Calculated density of states near the Fermi level and substitution energy of niobium-doped crystals

For 12 niobium-doped crystals, the density of states near the Fermi level and substitution energy were calculated with PBE using SIESTA 5.4.2, and the results are collected in the following table.

```
crystal    crystal structure                                                                 defect  DOS within 0.4 eV of the Fermi level (states/eV per atom)  substitution energy (eV)
ReWO6                 P4/mmm                                             Nb-doped, cell of 32 atoms                                                      0.145                    -0.747
Hf2Ti2C3N               R-3m                                             Nb-doped, cell of 32 atoms                                                      0.184                     0.348
ZrP2                    Pnma                                             Nb-doped, cell of 24 atoms                                                      0.236                     1.424
Al5Mo                   R-3c                                             Nb-doped, cell of 48 atoms                                                      0.236                    -0.192
HfTiSi4                 P2/c                                             Nb-doped, cell of 24 atoms                                                      0.289                    -0.131
ZrTi2VC4                Pmmm                                             Nb-doped, cell of 32 atoms                                                      0.310                    -0.507
Zr2HfN3                P-3m1                                             Nb-doped, cell of 24 atoms                                                      0.318                     1.401
TaB2                  P6/mmm  Nb-doped, +0.75% biaxial strain in the (0001) plane, cell of 24 atoms                                                      0.320                    -0.293
TiN                rock salt                                             Nb-doped, cell of 32 atoms                                                      0.411                     1.568
MoN                 P6_3/mmc                                             Nb-doped, cell of 32 atoms                                                      0.431                    -1.417
Hf3TiN2                   Cc                                             Nb-doped, cell of 36 atoms                                                      0.459                     0.399
TiAu                  P4/nmm                                             Nb-doped, cell of 32 atoms                                                      0.620                     0.602
```

Within this set, the density of states near the Fermi level of a crystal gives little indication of its substitution energy.

All defects considered here are neutral. Their energies are given for atoms exchanged with the pure elements.